Calculated distance to the site's neighbours and change in volume per atom of niobium-doped crystals

Here we look at 10 niobium-doped crystals. For each of them the table gives the distance to the site's neighbours and change in volume per atom, calculated with PET-OMat-S in UPET.

| crystal | crystal structure | defect | mean distance to neighbours (Å) | change in volume (%) |
|---|---|---|---|---|
| IrO2 | P4_2/mnm | Nb-doped, cell of 24 atoms | 2.0201 | 1.689 |
| ZrTi3O8 | C222 | Nb-doped, cell of 36 atoms | 2.0173 | 1.426 |
| ZrHfTiN3 | P3m1 | Nb-doped, cell of 24 atoms | 2.2501 | 0.987 |
| Co3W | P6_3/mmc | Nb-doped, cell of 24 atoms | 2.5766 | 0.741 |
| Mo2C | P-31m | Nb-doped, cell of 27 atoms | 2.1588 | 0.703 |
| CaCdMo2O8 | I-4 | Nb-doped, cell of 24 atoms | 1.8905 | 0.178 |
| TaWMoN3 | R3 | Nb-doped, +0.75% biaxial strain in the (0001) plane, cell of 24 atoms | 2.2431 | 0.127 |
| TiTa3C4 | Pmmm | Nb-doped, cell of 32 atoms | 2.2584 | 0.086 |
| Zr3HfO8 | P-4m2 | Nb-doped, cell of 48 atoms | 1.9415 | -0.547 |
| ZrN | rock salt | Nb-doped, cell of 32 atoms | 2.3113 | -0.597 |

The change in volume per atom ranges from -0.597 % for Nb-doped ZrN to 1.689 % for Nb-doped IrO2. For these crystals the change in volume per atom does not follow the distance to the site's neighbours in any clear way.